Formation energy, mean nearest-neighbour distance and density in crystals of space group P-6m2 that contain silicon

The table holds the formation energy, mean nearest-neighbour distance and density of 11 crystals of space group P-6m2 that contain silicon. All values are my own calculations with PBEsol, run in VASP.

| crystal | formation energy (eV/atom) | mean nearest-neighbour distance (Å) | density (g/cm³) |
|---|---|---|---|
| ScMn6Si3Sn3 | −0.249 | 2.5559 | 7.1 |
| TaNi6Si3Ge3 | −0.433 | 2.3993 | 8.7 |
| Co2Ni2SiGe | −0.384 | 2.3103 | 8.6 |
| Co3Si2 | −0.416 | 2.2529 | 6.7 |
| ZrRu6Si3Ge3 | −0.317 | 2.4687 | 8.7 |
| Co2Pt2SiGe | −0.292 | 2.4498 | 13.0 |
| Co2Pd2SiGe | −0.240 | 2.4292 | 9.4 |
| Al2Ni7Si2 | −0.527 | 2.3159 | 6.8 |
| Pd2Pt2SiGe | −0.382 | 2.5448 | 13.5 |
| Si5C | 0.273 | 2.1247 | 2.6 |
| In2CdSiO6 | −1.592 | 1.9413 | 6.1 |

On the whole, the mean nearest-neighbour distance is larger where the density is higher. An exception I find is Co2Pd2SiGe, whose density (9.4 g/cm³) is higher than that of ScMn6Si3Sn3 (7.1 g/cm³) while its mean nearest-neighbour distance (2.4292 Å) is smaller than that of ScMn6Si3Sn3 (2.5559 Å).

I find the density increasing at every step of the series Co2Ni2SiGe 8.6 g/cm³, Co2Pd2SiGe 9.4 g/cm³, Co2Pt2SiGe 13.0 g/cm³. Pd2Pt2SiGe has the highest density in the table, 13.5 g/cm³, and Si5C the lowest, 2.6 g/cm³.